The table below lists the work function and surface energy of 8 films that contain niobium, which we calculate with r2SCAN in VASP.

```
crystal         crystal structure    film  work function (eV)  surface energy (J/m²)
NbW4(110)                  I4/mmm   6.7 Å               4.795                    3.4
TaNbN2(11-20)               P-6m2   5.9 Å               4.333                    3.2
NbW2Mo3(100)                 C2/m  19.0 Å               4.081                    3.9
NbSi2(0001)                P6_222  13.1 Å               4.043                    2.4
Nb2CN(100)                   Imm2   7.4 Å               4.027                    2.9
TiTaNb2C4(110)               P4mm   8.8 Å               3.549                    1.5
Nb3CN2(001)                  Immm  14.1 Å               3.189                    2.0
NbO2(100)                    C2/m  18.4 Å               2.742                    1.5
```

In most cases, a crystal with a higher surface energy also has a larger work function. The tendency does not hold for NbW2Mo3(100) and NbW4(110). With 3.9 J/m² against 3.4 J/m², NbW2Mo3(100) has the higher surface energy, yet its work function is smaller: 4.081 eV against 4.795 eV. The work function ranges from 2.742 eV for NbO2(100) to 4.795 eV for NbW4(110).